Calculated gap between filled and empty levels and maximum shift of a host atom for point defects in crystals that contain beryllium

Calculations with PBEsol in Quantum ESPRESSO give the gap between filled and empty levels and maximum shift of a host atom of the 7 point defects in crystals that contain beryllium shown in the table.

```
crystal   crystal structure                                                                 defect  gap between filled and empty levels (eV)  max. shift of a host atom (Å)
ZnBe3O4               I-42m  Zn vacancy, +0.5% biaxial strain in the (001) plane, cell of 39 atoms                                       0.0                          0.055
Zn2BeS3                P3m1                                      Be interstitial, cell of 25 atoms                                       1.0                          1.063
K2Be2AsP              P-6m2                             Be vacancy (next to 3 P), cell of 23 atoms                                       0.0                          0.184
BeSO4                   I-4                                      Be interstitial, cell of 31 atoms                                       4.5                          1.228
BeO                wurtzite                                       F interstitial, cell of 37 atoms                                       1.1                          0.812
BeSe            zinc blende                                      Li interstitial, cell of 55 atoms                                       0.0                          0.121
Zn3BeO4               I-42m                             Zn vacancy (site 1 of 2), cell of 31 atoms                                       0.2                          0.216
```

In general, the larger the maximum shift of a host atom, the larger the gap between filled and empty levels, although the trend is not strict. An exception: the Be interstitial in Zn2BeS3 has a larger maximum shift of a host atom than the F interstitial in BeO (1.063 Å and 0.812 Å), but the gap between filled and empty levels of the Be interstitial in Zn2BeS3, 1.0 eV, is smaller than that of the F interstitial in BeO, 1.1 eV.